Formation energy and mean nearest-neighbour distance calculated for crystals of three elements

VASP calculations at the PBE level were carried out for 11 crystals of three elements, and the resulting formation energy and mean nearest-neighbour distance are tabulated below.

```
crystal  structure  formation energy (eV/atom)  mean nearest-neighbour distance (Å)
Sr2NCl        R-3m                     −1.4386                               2.7631
Zr4CuHg     P4/mmm                     −0.1534                               3.0014
AlTlH4      P4/mmm                      0.1232                               1.9117
VInO4        I-4m2                     −1.8685                               1.9238
KMnS2         C2/c                     −0.9055                               2.4703
V3In3N8        P-6                     −0.2100                               1.8592
SiGe2Sn         Pm                      0.0643                               2.4875
Cu2BrCl         Cm                     −0.3609                               2.3743
AlB6P7         R3m                     −0.3220                               1.9931
In2HgS4      P-42m                     −0.4378                               2.5206
RuMoSi       P-62m                     −0.3393                               2.4598
```

No systematic connection is found between the formation energy and the mean nearest-neighbour distance of the crystals listed. The highest formation energy in the table is found for AlTlH4 (0.1232 eV/atom), the lowest for VInO4 (−1.8685 eV/atom).